### Calculated mean nearest-neighbour distance, band gap and density of crystals that contain carbon

Calculated mean nearest-neighbour distance, band gap and density are tabulated for 7 crystals that contain carbon. Calculations were done with vdW-DF3-opt1 in Quantum ESPRESSO 7.5. Mean atomic masses are taken from the formulas, not from the calculations.

```
crystal           mean nearest-neighbour distance (Å)  band gap (eV)  mean atomic mass (u)  density (g/cm³)
Ta2Nb4C3 (P-3m1)                                 2.19           0.00                  85.5           10.256
Zr2Nb4C3 (P-3m1)                                 2.21           0.00                  65.6            7.403
Nb4V2C3 (P-3m1)                                  2.12           0.00                  56.6            7.303
Si3Ge2C (Cmc2_1)                                 2.08           0.90                  40.3            3.986
SrC2 (C2/m)                                      1.75           2.30                  37.2            3.306
SiC (wurtzite)                                   1.89           2.27                  20.0            3.181
H9C14I (Pnma)                                    1.19           2.41                  12.7            1.970
```

A mean band gap of 0.00 eV is found for the 3 crystals that contain niobium, against 1.97 eV for the rest. A larger mean nearest-neighbour distance mostly goes with a smaller band gap here.